The table reports ionisation energy, band gap and electron affinity for 8 films with (001) faces. These values were not measured but calculated, with SCAN in VASP. Prior to these calculations, the structures were relaxed with PBE.

| crystal | crystal structure | film | ionisation energy (eV) | band gap (eV) | electron affinity (eV) |
|---|---|---|---|---|---|
| Hf2Ge3O10(001) | – | 7 Å, Hf at the surface | 4.114 | 1.87 | 2.24 |
| SnTe(001) | rock salt | 12.8 Å | 4.131 | 0.46 | 3.67 |
| TlI(001) | rock salt | 7.1 Å | 5.684 | 3.09 | 2.60 |
| Si(001) | diamond | 4.1 Å, H-capped | 5.911 | 2.53 | 3.38 |
| GeO2(001) | P4_2/mnm | 7.3 Å | 7.508 | 0.83 | 6.68 |
| SiGeO4(001) | P2_1/c | 7.1 Å | 7.594 | 3.57 | 4.03 |
| Ga2Ge2O7(001) | C2/c | 13.9 Å | 7.756 | 3.13 | 4.62 |
| CaWO4(001) | I4_1/a | 5.8 Å | 7.907 | 4.64 | 3.26 |

The largest band gap in the table is found for CaWO4(001) (4.64 eV), and the smallest band gap for SnTe(001) (0.46 eV). A broad positive relation between band gap and ionisation energy is seen: the crystals with a larger band gap mostly show a higher ionisation energy. Counter to the trend, TlI(001) shows an ionisation energy of 5.684 eV, which is lower than the 7.508 eV found for GeO2(001), even though TlI(001) has the larger band gap (3.09 eV against 0.83 eV).